The table lists the change in volume per atom and distance to the site's neighbours of 9 arsenic-doped crystals that contain sulfur. All values were calculated with PET-OMat-S+D3(BJ) in UPET.

| crystal | crystal structure | defect | change in volume (%) | mean distance to neighbours (Å) |
|---|---|---|---|---|
| Hf2TiSe3S3 | P3m1 | As-doped, cell of 36 atoms | −0.672 | 2.59 |
| ZrHfSe2S2 | P-3m1 | As-doped, cell of 24 atoms | −0.244 | 2.69 |
| BiSbTe2S | R3m | As-doped, +1% biaxial strain in the (0001) plane, cell of 35 atoms | −1.232 | 3.13 |
| Ga2S3 | P6_1 | As-doped, cell of 30 atoms | 0.398 | 2.44 |
| Sn3Se2S4 | P-3m1 | As-doped, cell of 36 atoms | −0.157 | 2.71 |
| ZrSnSe2S2 | Pm | As-doped, cell of 24 atoms | −1.167 | 2.76 |
| In2SeS | P-6m2 | As-doped, cell of 32 atoms | 0.691 | 2.60 |
| MgCd2S3 | P3m1 | As-doped, cell of 24 atoms | 1.694 | 2.55 |
| HfTiS4 | P-3m1 | As-doped, cell of 24 atoms | −0.408 | 2.58 |

Crystals with a larger change in volume per atom mostly have a smaller distance to the site's neighbours. This is a tendency, not a strict rule. An exception appears with As-doped Sn3Se2S4 and As-doped Hf2TiSe3S3. Of the two, As-doped Sn3Se2S4 has the larger change in volume per atom: −0.157 % versus −0.672 %. Its distance to the site's neighbours, however, is larger: 2.71 Å versus 2.59 Å. The change in volume per atom is largest for As-doped MgCd2S3 (1.694 %). It is smallest for As-doped BiSbTe2S (−1.232 %).